# Crystals of three elements: mean nearest-neighbour distance and density

Below are 13 crystals of three elements. Their mean nearest-neighbour distance and density were calculated using GFN1-xTB as implemented in tblite. Unlike the other columns, the mean atomic mass comes straight from the formula rather than from the calculations.

```
crystal    structure  mean nearest-neighbour distance (Å)  density (g/cm³)  mean atomic mass (u)
Si6Ge5C           Cm                                2.305            3.638                    45
In5As4N        I-4m2                                2.511            5.873                    89
Al3InP4         Amm2                                2.424            2.921                    40
In5SbP4         Imm2                                2.598            4.893                    82
Ga4SbAs5         I-4                                2.518            5.103                    78
In4AsP3        P-43m                                2.590            4.836                    78
TiSi5C6         P3m1                                1.926            3.194                    22
Si3Ge5Sn4         Cm                                2.482            4.886                    77
TiRu3O8         Immm                                1.869            6.465                    40
LiTi2Se4      spinel                                2.429            4.992                    60
Si2Ge3Sn7       P3m1                                2.594            5.247                    92
Ga3InAs4         R3m                                2.482            5.319                    78
Al2AsP         I-42d                                2.389            3.095                    40
```

Of these crystals, In5SbP4 has the largest mean nearest-neighbour distance, at 2.598 Å, whilst TiRu3O8 has the smallest mean nearest-neighbour distance, at 1.869 Å. The mean nearest-neighbour distance generally follows the mean atomic mass: where one is higher, the other is usually larger. Not every pair fits. Si6Ge5C has a mean atomic mass of 45 u and Al3InP4 one of 40 u, yet the mean nearest-neighbour distance of Si6Ge5C (2.305 Å) is smaller than that of Al3InP4 (2.424 Å).